Band gap and lattice parameter a of crystals of space group P-43m that contain oxygen

The 14 crystals of space group P-43m that contain oxygen in this table are compared by band gap and lattice parameter a. The calculations used r2SCAN and were run in the unnamed code. No calculation is involved in the mean atomic mass, which follows from the composition given by the formula.

```
crystal  band gap (eV)  a (Å)  mean atomic mass (u)
Zn3CdO4          0.735  4.678                 46.57
ZnCd3O4          0.200  4.936                 58.33
Be4Se3O          2.063  4.834                 36.12
Cu4SO            1.463  4.563                 50.37
Hf3GeO8          4.896  5.036                 61.34
KLi7O4           4.644  4.918                 12.64
BeCu3O4          0.000  4.286                 32.96
K5Li3O4          2.557  5.951                 23.36
K7LiO4           2.273  6.223                 28.72
ZrHf3O8          4.867  5.089                 62.89
Be4Te3O          0.187  5.214                 54.36
Be4S3O           2.973  4.610                 18.53
Ag4SO            1.066  5.058                 79.92
Be4SO3           3.345  4.095                 14.51
```

The table shows no clear relation between mean atomic mass and band gap. In the series Be4S3O 2.973 eV, Be4Se3O 2.063 eV, Be4Te3O 0.187 eV, one element is replaced at each step by the next element down its group, and the band gap decreases every time.